GPAW was used to calculate the effective electron mass, minimum direct gap and formation energy of 14 crystals of three elements with PBEsol, and the results were entered in the table. The mean atomic mass was not a calculated result. It followed directly from the chemical formula.

```
crystal            electron mass (mₑ)  mean atomic mass (u)  minimum direct gap (eV)  formation energy (eV/atom)
KAlF4 (I-4m2)                    0.58                  23.7                      6.4                     −3.2105
BaZn2F6 (P-3m1)                  0.61                  42.5                      4.2                     −2.6465
AlBiO3 (R3c)                     0.41                  56.8                      2.9                     −2.1468
K6BrCl5 (Cmmm)                   0.38                  41.0                      4.4                     −1.9243
MgSnO2 (P2_1/m)                  0.64                  43.8                      2.3                     −1.8536
Cs3ZnCl5 (I4/mcm)                0.42                  71.3                      4.4                     −1.8257
BaMgSe2 (R-3m)                   0.40                  79.9                      1.9                     −1.5589
Li2IBr (R3m)                     0.38                  55.2                      3.9                     −1.5085
Mg3Te2S (P-3m1)                  0.25                  60.0                      1.2                     −0.9826
ZnSnBr6 (R-3)                    0.27                  82.9                      0.9                     −0.7969
CsPt2Te3 (R-3m)                  0.26                 151.0                      0.6                     −0.5886
FePCl (Pmn2_1)                   0.68                  40.8                      0.6                     −0.5035
Cu2Ag3Cl5 (C2/m)                 0.37                  62.8                      0.7                     −0.4043
Ga2GeTe (I-42d)                  0.02                  84.9                      0.3                     −0.1607
```

- The crystals with the higher mean atomic mass generally had the smaller effective electron mass.
- An exception was Cs3ZnCl5: its mean atomic mass of 71.3 u was higher than the 41.0 u of K6BrCl5, yet its effective electron mass, 0.42 mₑ, was larger than that of K6BrCl5, 0.38 mₑ.
- Although the mean atomic mass of K6BrCl5 (41.0 u) was close to that of FePCl (40.8 u), the effective electron mass differed markedly between them, 0.38 mₑ against 0.68 mₑ.